Computed density of states near the Fermi level, mean nearest-neighbour distance and work function across films with (110) faces

Calculations with PBEsol in VASP provided the density of states near the Fermi level, mean nearest-neighbour distance and work function of 8 films with (110) faces, which are summarized in the table below.

```
crystal,crystal structure,film,DOS within 0.2 eV of the Fermi level (states/eV per atom),mean nearest-neighbour distance (Å),work function (eV)
ScN(110),rock salt,7.9 Å,0.14,2.147,3.185
BeNi(110),CsCl type,9.1 Å,0.43,2.216,5.277
LiZn(110),CsCl type,4.3 Å,0.57,2.612,3.020
Hf3Ni5Pd2Si5(110),–,"10 Å, Pd at the surface",0.72,2.376,4.661
W3Mo2(110),C2/m,8.4 Å,0.74,2.586,4.318
TaRe2(110),I4/mmm,4.5 Å,0.82,2.532,4.642
Y2Nb2NiPd(110),–,"9 Å, Ni at the surface",0.92,2.668,3.247
PdRh(110),P4/mmm,11.5 Å,1.86,2.660,5.204
```

Among these crystals, Y2Nb2NiPd(110) has the largest mean nearest-neighbour distance (2.668 Å), while ScN(110) has the smallest (2.147 Å). The density of states near the Fermi level and the mean nearest-neighbour distance tend to rise together: a higher density of states near the Fermi level usually comes with a larger mean nearest-neighbour distance. Not every pair follows the rule. For TaRe2(110) the density of states near the Fermi level is 0.82 states/eV per atom and for LiZn(110) it is 0.57 states/eV per atom, yet the mean nearest-neighbour distance of TaRe2(110) (2.532 Å) is smaller than that of LiZn(110) (2.612 Å).